### Table of lattice parameter a and formation energy for crystals of space group P3m1 that contain sulfur

For 13 crystals of space group P3m1 that contain sulfur I computed the lattice parameter a and formation energy using PBE as implemented in the unnamed plane-wave code. The values are collected below.

| crystal | a (Å) | formation energy (eV/atom) |
|---|---|---|
| CdPbS2 | 4.2533 | -0.4931 |
| FeCuSO | 3.4246 | -0.4854 |
| Zn3TeS2 | 4.0272 | -0.6337 |
| Be3HgSeS3 | 3.6458 | -0.6640 |
| Zn4Be4SeS7 | 3.6658 | -0.8533 |
| Mg3Cd3Se2S4 | 4.1909 | -0.9910 |
| MgPbS2 | 4.1396 | -0.8604 |
| HgPbS2 | 4.2731 | -0.2466 |
| GaCuS2 | 3.7998 | -0.4920 |
| Cu6SeS5 | 3.8306 | -0.1923 |
| MgCd2SeS2 | 4.2050 | -0.8742 |
| MgHg2SeS2 | 4.2403 | -0.5441 |
| ZnCd3Sn2Se5S | 4.2643 | -0.4820 |

I see no clear relation between the lattice parameter a and the formation energy in this table. The 4 crystals that contain magnesium have a mean formation energy of -0.8174 eV/atom, the others one of -0.5047 eV/atom. The highest formation energy here belongs to Cu6SeS5, at -0.1923 eV/atom. At the other end is Mg3Cd3Se2S4, with -0.9910 eV/atom.